Gap between filled and empty levels and change in volume per atom of point defects in crystals that contain chlorine

The table lists the gap between filled and empty levels and change in volume per atom of 11 point defects in crystals that contain chlorine, calculated with r2SCAN in VASP 6.6.1.

```json
[
  {"crystal": "CaClF", "crystal structure": "P4/nmm", "defect": "Cs-doped, cell of 24 atoms", "gap between filled and empty levels (eV)": 0.000, "change in volume (%)": 8.531},
  {"crystal": "CaH2CClO3", "crystal structure": "C2/m", "defect": "Br-doped, cell of 32 atoms", "gap between filled and empty levels (eV)": 3.890, "change in volume (%)": 1.434},
  {"crystal": "CuCl", "crystal structure": "zinc blende", "defect": "Se-doped, cell of 32 atoms", "gap between filled and empty levels (eV)": 0.000, "change in volume (%)": 0.805},
  {"crystal": "CsClO3", "crystal structure": "P2_1/m", "defect": "12.5% Se", "gap between filled and empty levels (eV)": 1.303, "change in volume (%)": 0.706},
  {"crystal": "Na4AgCl5", "crystal structure": "Immm", "defect": "Se-doped, cell of 30 atoms", "gap between filled and empty levels (eV)": 0.402, "change in volume (%)": 0.381},
  {"crystal": "Rb3Cr2Cl9", "crystal structure": "P6_3/mmc", "defect": "Re-doped, cell of 28 atoms", "gap between filled and empty levels (eV)": 0.458, "change in volume (%)": 0.315},
  {"crystal": "RbNiCl3", "crystal structure": "P6_3/mmc", "defect": "Co-doped, cell of 30 atoms", "gap between filled and empty levels (eV)": 1.749, "change in volume (%)": 0.206},
  {"crystal": "AcCl3", "crystal structure": "P6_3/m", "defect": "16.7% Sr", "gap between filled and empty levels (eV)": 0.000, "change in volume (%)": -0.159},
  {"crystal": "Mg4AsBr3Cl2", "crystal structure": "P-62m", "defect": "12.5% Cu", "gap between filled and empty levels (eV)": 0.563, "change in volume (%)": -0.810},
  {"crystal": "SrCl2", "crystal structure": "fluorite", "defect": "Ag-doped, cell of 24 atoms", "gap between filled and empty levels (eV)": 0.000, "change in volume (%)": -2.301},
  {"crystal": "InCl", "crystal structure": "Cmcm", "defect": "S-doped, cell of 24 atoms", "gap between filled and empty levels (eV)": 0.000, "change in volume (%)": -5.278}
]
```

No clear link between the gap between filled and empty levels and the change in volume per atom appears in these data.